Runs in VASP 6.6.1 with PBE gave the mean nearest-neighbour distance, density, minimum direct gap and maximum zone-centre phonon frequency without LO shift of the 12 crystals that contain antimony listed in the table.

| crystal | mean nearest-neighbour distance (Å) | density (g/cm³) | minimum direct gap (eV) | max. phonon at Γ, no LO shift (cm⁻¹) |
|---|---|---|---|---|
| CsSbF6 (R-3) | 2.082 | 3.815 | 4.97 | 611.67 |
| NaSbO3 (R-3) | 2.081 | 4.703 | 2.78 | 620.68 |
| Cs2AgSbCl6 (Fm-3m) | 2.912 | 3.699 | 2.36 | 250.37 |
| BSbO4 (P3_121) | 1.554 | 4.484 | 2.32 | 1008.58 |
| Tl3SbO3 (R3m) | 2.229 | 7.892 | 1.78 | 578.78 |
| Zr2Rh2BiSb (R3m) | 2.730 | 9.177 | 1.41 | 209.31 |
| Al5SbAs3P (R3m) | 2.473 | 3.512 | 0.60 | 418.84 |
| GaSb2P3 (P3m1) | 2.510 | 3.731 | 0.58 | 387.88 |
| KNa2SbI6 (P4/m) | 3.162 | 3.391 | 0.46 | 234.86 |
| BaSbCl (Cc) | 2.956 | 4.264 | 0.39 | 116.17 |
| YGaSb2 (P3m1) | 2.787 | 4.610 | 0.28 | 185.15 |
| AlInSbP (Pmm2) | 2.550 | 4.373 | 0.17 | 346.83 |

In most cases, a crystal with a higher maximum zone-centre phonon frequency without LO shift showed a smaller mean nearest-neighbour distance. Cs2AgSbCl6 and Zr2Rh2BiSb were one exception. Although Cs2AgSbCl6 had the higher maximum zone-centre phonon frequency without LO shift (250.37 cm⁻¹, against 209.31 cm⁻¹ for Zr2Rh2BiSb), its mean nearest-neighbour distance of 2.912 Å was larger than the 2.730 Å of Zr2Rh2BiSb. Another exception was found for KNa2SbI6 and YGaSb2. KNa2SbI6 showed a higher maximum zone-centre phonon frequency without LO shift than YGaSb2, 234.86 cm⁻¹ against 185.15 cm⁻¹, while its mean nearest-neighbour distance was larger, 3.162 Å against 2.787 Å. Of the crystals in the table, BSbO4 had the highest maximum zone-centre phonon frequency without LO shift (1008.58 cm⁻¹) and BaSbCl the lowest maximum zone-centre phonon frequency without LO shift (116.17 cm⁻¹). For the 3 crystals that contain oxygen, the mean maximum zone-centre phonon frequency without LO shift came to 736.01 cm⁻¹. For the remaining crystals it came to 306.79 cm⁻¹.